Calculated values of the elastic constant C33, mean nearest-neighbour distance and basal-plane phonon-limited resistivity at 300 K are reported here for 9 crystals that contain tungsten. All calculations used PBEsol as implemented in the unnamed plane-wave code.

| crystal | C33 (GPa) | mean nearest-neighbour distance (Å) | basal-plane phonon-limited resistivity at 300 K (μΩ cm) |
|---|---|---|---|
| V2W3N5 (P-6m2) | 838.4 | 2.12 | 18.2 |
| ZrNb2WN4 (P3m1) | 564.3 | 2.17 | 59.2 |
| W5Mo3 (R32) | 421.9 | 2.58 | 16.7 |
| CuIr2W (P4/mmm) | 366.8 | 2.64 | 11.0 |
| TaWSi2Ge2 (P4/mmm) | 422.4 | 2.65 | 13.5 |
| Ti2CuW (P4/mmm) | 225.8 | 2.68 | 27.6 |
| Ti2AlW (P4/mmm) | 218.9 | 2.72 | 20.0 |
| ZrAl6W (P4/mmm) | 263.7 | 2.72 | 44.1 |
| Nb2W3 (R-3m) | 366.8 | 2.74 | 4.8 |

Crystals with a higher elastic constant C33 tend to have a smaller mean nearest-neighbour distance. The tendency does not hold for Nb2W3 compared with Ti2CuW. Although the elastic constant C33 of Nb2W3 is higher, 366.8 GPa as opposed to 225.8 GPa, its mean nearest-neighbour distance of 2.74 Å is larger than the 2.68 Å of Ti2CuW. Of all entries, the elastic constant C33 is highest for V2W3N5, at 838.4 GPa, and lowest for Ti2AlW, at 218.9 GPa.